# A table of band gap and effective electron mass for crystals of three elements

We used VASP 6.6.1 with mBEEF to calculate the band gap and effective electron mass of 6 crystals of three elements, and the table summarizes what came out.

```
crystal  structure  band gap (eV)  electron mass (mₑ)
Ba4ClF7         Pm           6.89                0.56
InPF6          R-3           5.28                0.77
HfGeO4    I4_1/amd           5.08                0.48
Sr2MgS3      P-3m1           3.32                0.47
AlAuS2    P6_3/mmc           2.18                0.31
Al2CO        P-4m2           1.59                0.29
```

The band gap is largest for Ba4ClF7 (6.89 eV) and smallest for Al2CO (1.59 eV). On the whole, crystals with a larger band gap also tend to have a larger effective electron mass, although the trend is not without exceptions. Ba4ClF7 and InPF6 go against this tendency: with a band gap of 6.89 eV, Ba4ClF7 exceeds InPF6 (5.28 eV) in this respect, yet its effective electron mass, 0.56 mₑ, is smaller than that of InPF6, 0.77 mₑ.